VASP 6.6.1 was used to calculate interlayer binding energy and band gap at the LDA level for 7 sheets that contain selenium, and the table reports the values obtained.

```
crystal,form,binding energy of the two layers (J/m²),band gap (eV)
WSe2,"turned 180°, Se over a hollow",0.1509,1.4
MoSe2,"turned 180°, Se over a hollow",0.1626,1.2
WSeS,"turned 180°, S over W",0.2127,1.0
Sb2TeSe2,"parallel, Se over Se",0.1149,0.6
ZrSeS,"turned 180°, Se over Zr",0.1798,0.4
NbSeS,"turned 180°, Se over a hollow",0.3396,0.0
NbSe2,"turned 180°, Se over Nb",0.2705,0.0
```

A higher interlayer binding energy is mostly accompanied by a smaller band gap. The tendency does not hold for MoSe2 compared with Sb2TeSe2. Although the interlayer binding energy of MoSe2 is higher (0.1626 J/m² against 0.1149 J/m²), its band gap, 1.2 eV, is larger than the 0.6 eV of Sb2TeSe2.